**Computed formation energy and density of states near the Fermi level of crystals of four elements**

This table gives the formation energy and density of states near the Fermi level of 13 crystals of four elements. The values are results of calculations with PBEsol in CP2K. The mean atomic mass is not a result of the calculations. It follows directly from the formula.

```
crystal            mean atomic mass (u)  formation energy (eV/atom)  DOS within 0.2 eV of the Fermi level (states/eV per atom)
CaTaB4C4 (P4/m)                      31                     −0.1009                                                      0.148
ZrHfCN (Cm)                          74                     −1.5888                                                      0.231
HfVMo2N4 (Pmm2)                      60                     −1.0724                                                      0.318
Ta2NbMoP4 (Pmm2)                     84                     −0.9651                                                      0.320
TiTaNb2C4 (I-4m2)                    58                     −0.7744                                                      0.323
TiNbAl3Ni3 (R3m)                     50                     −0.4374                                                      0.347
NiPtSiGe (P2_1/m)                    89                     −0.5283                                                      0.354
ZrHfGeSe6 (P3m1)                     91                     −0.6998                                                      0.367
HfTiVN3 (I4mm)                       53                     −1.7512                                                      0.501
NiPd2RuSi2 (P3m1)                    71                     −0.4374                                                      0.510
Ti2MnCN2 (P3m1)                      32                     −1.2219                                                      0.533
Ca6AuSiN2 (Fm-3m)                    49                     −0.7500                                                      0.616
TaNbCo5Ru (Pmm2)                     84                     −0.1709                                                      0.984
```

Here the formation energy does not follow the density of states near the Fermi level in any clear way. Compare HfTiVN3 and NiPd2RuSi2. Their density of states near the Fermi level is nearly the same, 0.501 states/eV per atom and 0.510 states/eV per atom. Their formation energy, however, differs clearly: −1.7512 eV/atom and −0.4374 eV/atom.